**Point defects in crystals that contain hafnium: calculated maximum gap near the Fermi level and substitution energy**

Each row of the table below is one of 19 point defects in crystals that contain hafnium. The columns give the maximum gap near the Fermi level and substitution energy, which we calculated with PBEsol in VASP.

\begin{tabular}{lrrrr}
\hline
crystal & crystal structure & defect & max. gap near the Fermi level (eV) & substitution energy (eV) \\
\hline
Hf3N4 & I-43d & Ge-doped, cell of 28 atoms & 0.3 & 7.07 \\
HfSnS4 & Imma & Ga-doped, cell of 24 atoms & 0.3 & 0.55 \\
ZrHfTi2S8 & Pm & Bi-doped, cell of 24 atoms & 0.7 & 3.93 \\
HfSiC2 & Cmc2\_1 & Ga-doped, +1.5\% biaxial strain in the (10-10) plane, cell of 32 atoms & 1.0 & 1.66 \\
Hf4CoIr3Sb4 & P-43m & Te-doped, cell of 24 atoms & 1.1 & 1.23 \\
HfSnO4 & Cmmm & Sb-doped, cell of 24 atoms & 1.5 & 7.22 \\
Mg4HfN4 & P-43m & C-doped, cell of 36 atoms & 1.6 & 4.27 \\
Ba2HfTiO6 & Fm-3m & V-doped, cell of 40 atoms & 1.7 & 2.51 \\
HfTi3O8 & C222 & V-doped, cell of 36 atoms & 2.1 & 2.64 \\
Hf2GeSnO8 & Immm & Sc-doped, cell of 36 atoms & 2.1 & 2.58 \\
Sr2HfSnO6 & I4/m & Pb-doped, cell of 40 atoms & 2.9 & 3.01 \\
MgHfTiO5 & C2/m & Zr-doped, cell of 48 atoms & 3.0 & 0.44 \\
Hf2SiSnO8 & I-4m2 & Y-doped, cell of 24 atoms & 3.3 & 2.72 \\
Zr3HfO8 & I-42m & Nb-doped, cell of 24 atoms & 3.3 & 3.33 \\
Mg2Hf3O8 & P6\_3mc & Cu-doped, cell of 26 atoms & 3.6 & 5.40 \\
HfTi2O6 & C2 & Zr-doped, cell of 36 atoms & 3.8 & 0.27 \\
HfO2 & P2\_1/c & Zr-doped, cell of 24 atoms & 3.9 & 0.37 \\
ZrHfO4 & Cmmm & Y-doped, cell of 24 atoms & 3.9 & 2.42 \\
HfSiO4 & I4\_1/amd & Y-doped, cell of 36 atoms & 5.3 & 2.98 \\
\hline
\end{tabular}

The highest substitution energy in the table belonged to Sb-doped HfSnO4, with 7.22 eV, and the lowest to Zr-doped HfTi2O6, with 0.27 eV. Sorting the crystals by substitution energy did not put the maximum gap near the Fermi level in any clear order. A close look at Pb-doped Sr2HfSnO6 and Y-doped HfSiO4 was useful. Their substitution energy was almost equal, 3.01 eV and 2.98 eV, yet the maximum gap near the Fermi level was 2.9 eV for Pb-doped Sr2HfSnO6 and 5.3 eV for Y-doped HfSiO4.

The defects we considered were neutral. Their energies referred to atoms exchanged with the pure elements.